Below are the distance to the site's neighbours and maximum gap near the Fermi level of 11 point defects in crystals that contain selenium. All values were calculated with PBEsol in the unnamed code.

| crystal | crystal structure | defect | mean distance to neighbours (Å) | max. gap near the Fermi level (eV) |
|---|---|---|---|---|
| Zn5TeSe4 | I-4m2 | 20% Sb | 2.9690 | 0.21 |
| Ge3TeSeS | P3m1 | Bi-doped, cell of 24 atoms | 2.7704 | 0.25 |
| Mg2Cd3Te3Se2 | Cm | Bi-doped, cell of 30 atoms | 2.8318 | 0.51 |
| LuTlSe2 | R-3m | 12.5% P | 2.7367 | 0.52 |
| In2Se3 | – | I-doped, sheet, cell of 30 atoms | 3.1085 | 1.21 |
| MoSe2 | – | 7.14% P, sheet | 2.3669 | 1.31 |
| Ga3Te2Se | – | 12.5% Sb, sheet | 2.6645 | 1.34 |
| In2SeS2 | I4_1md | Po-doped, cell of 40 atoms | 2.8795 | 1.41 |
| BeSe | zinc blende | 12.5% I | 2.5976 | 1.62 |
| Ga2Se3 | I4_1md | Cl-doped, cell of 40 atoms | 2.5388 | 1.64 |
| MgAlInSe4 | I-4 | Si-doped, cell of 56 atoms | 2.2947 | 1.71 |

Crystals with a larger distance to the site's neighbours mostly had a smaller maximum gap near the Fermi level. I-doped In2Se3 and Bi-doped Ge3TeSeS went against this. I-doped In2Se3 had the larger distance to the site's neighbours, 3.1085 Å against 2.7704 Å, but its maximum gap near the Fermi level, 1.21 eV, was larger than the 0.25 eV of Bi-doped Ge3TeSeS. Si-doped MgAlInSe4 had the largest maximum gap near the Fermi level, 1.71 eV, and Zn5TeSe4 with 20% Sb the smallest, 0.21 eV.